# Calculated change in volume per atom and distance to the site's neighbours for point defects in crystals that contain oxygen

Calculations with PBEsol in Quantum ESPRESSO give the change in volume per atom and distance to the site's neighbours of the 17 point defects in crystals that contain oxygen shown in the table.

\begin{tabular}{lrrrr}
\hline
crystal & crystal structure & defect & change in volume (\%) & mean distance to neighbours (Å) \\
\hline
VO2 & Pnma & P-doped, cell of 24 atoms & -3.991 & 2.218 \\
Cu2O & P4\_2/nnm & 25\% F, +1.2\% biaxial strain in the (001) plane & -1.508 & 2.268 \\
Zn3In2O6 & R3m & 16.7\% Al & -1.482 & 1.906 \\
Nb2O5 & C2/m & 12.5\% Ru & -1.321 & 1.946 \\
Al6O & R-3m & 25\% Cl & -0.987 & 2.741 \\
ZnCdO2 & R3m & Ag-doped, cell of 28 atoms & -0.797 & 2.186 \\
PbTiO3 & P4mm & N-doped, cell of 30 atoms & -0.282 & 2.002 \\
Ba2TiRuO6 & P4/mmm & 16.7\% N & -0.113 & 1.932 \\
LaYO3 & P-3m1 & 16.7\% N & 1.302 & 2.262 \\
CrGaO3 & R3c & 25\% Ge & 1.608 & 1.961 \\
Zn3GaInO6 & R3m & 5.56\% F & 1.791 & 2.294 \\
Si2GeO6 & C2 & Al-doped, cell of 36 atoms & 1.862 & 1.746 \\
SrTiO3 & Amm2 & 25\% Nb & 2.471 & 1.971 \\
GeO2 & P4\_2/mnm & 6.25\% F, −1.6\% biaxial strain in the (001) plane & 2.503 & 2.049 \\
Ag2O & Pn-3m & F-doped, cell of 24 atoms & 3.023 & 2.200 \\
CrBO3 & R-3c & P-doped, cell of 40 atoms & 3.556 & 1.827 \\
LiNbO2 & P6\_3/mmc & Cl-doped, cell of 32 atoms & 3.710 & 2.335 \\
\hline
\end{tabular}

Knowing the change in volume per atom of a crystal in this table says little about its distance to the site's neighbours. Reading down the change in volume per atom column, the largest value is that of Cl-doped LiNbO2, 3.710 %, and the smallest value is that of P-doped VO2, -3.991 %.